Here 13 crystals of space group R3m are compared by their electronic permittivity, Poisson's ratio and volume per atom, each value calculated with PBEsol as implemented in VASP.

| crystal | electronic relative permittivity | Poisson's ratio | volume per atom (Å³) |
|---|---|---|---|
| Li3NbTe3Se | 4.497 | 0.3043 | 33.047 |
| MgZnSe2 | 6.013 | 0.3401 | 24.235 |
| NaAsSe2 | 14.447 | 0.2812 | 22.923 |
| Al3In2P5 | 9.264 | 0.2840 | 22.327 |
| Al4As3P | 9.214 | 0.2711 | 22.285 |
| NbCu3Se3S | 7.577 | 0.2422 | 21.386 |
| MgZnS2 | 5.056 | 0.3402 | 20.842 |
| SrPH | 7.180 | 0.2469 | 20.020 |
| YAsO3 | 3.491 | 0.3663 | 17.152 |
| LuScO3 | 4.313 | 0.3340 | 12.788 |
| VGa3O7 | 4.183 | 0.3378 | 11.955 |
| MgAlInO4 | 3.642 | 0.3224 | 11.202 |
| MgSiN2 | 4.828 | 0.2816 | 10.853 |

- Electronic permittivity and Poisson's ratio tend to move in opposite directions here, a higher electronic permittivity mostly coming with a lower Poisson's ratio.
- Compare MgZnS2 with MgAlInO4. With 5.056 against 3.642, MgZnS2 has the higher electronic permittivity, and still its Poisson's ratio is higher: 0.3402 against 0.3224.
- Reading down the column, YAsO3 has the highest Poisson's ratio, 0.3663, and NbCu3Se3S the lowest, 0.2422.
- Among the crystals, 4 contain oxygen. Their mean Poisson's ratio is 0.3401, while that of the others is 0.2880.